Calculated mean nearest-neighbour distance and Fermi velocity for 16 crystals of two elements. Method: LDA. Code: the unnamed code. Mean atomic mass was taken from the chemical formula. No calculation involved.

```
crystal  structure  mean nearest-neighbour distance (Å)  mean Fermi velocity (×10⁵ m/s)  mean atomic mass (u)
HfTe2    CdI2 type                               2.8371                            5.56                144.56
Nb2W         P-3m1                               2.7628                            5.39                123.22
Nb2W     CdI2 type                               2.7662                            5.30                123.22
MoSb       WC type                               2.6930                            5.43                108.86
WN       rock salt                               2.1427                            8.56                 98.92
TaC        WC type                               2.2417                            3.87                 96.48
TiAs     NiAs type                               2.5536                            2.74                 61.39
CaZn2       P6/mmm                               2.7029                            6.11                 56.95
MnFe3        P-6m2                               2.3632                            3.34                 55.62
MoC        WC type                               2.1697                            5.76                 53.98
LaH2      fluorite                               2.4068                            5.08                 46.98
ZnAl        P4/mmm                               2.5849                           13.86                 46.18
NiO       P6_3/mmc                               1.9249                            3.36                 37.35
TcO3     ReO3 type                               1.8521                            7.76                 36.25
TiN      rock salt                               2.0858                            7.42                 30.94
VH       rock salt                               1.9344                            3.14                 25.98
```

Trend: larger mean nearest-neighbour distance, higher mean atomic mass. It holds for most rows, not all. ZnAl and WN go against this. Mean nearest-neighbour distance: 2.5849 Å for ZnAl, 2.1427 Å for WN. Mean atomic mass: 46.18 u for ZnAl, 98.92 u for WN. So ZnAl has the larger mean nearest-neighbour distance but the lower mean atomic mass.

Similar mean nearest-neighbour distance, different mean atomic mass: MoSb (2.6930 Å, 108.86 u) and CaZn2 (2.7029 Å, 56.95 u). The mean nearest-neighbour distance of HfTe2 is the largest here, 2.8371 Å. That of TcO3 is the smallest, 1.8521 Å.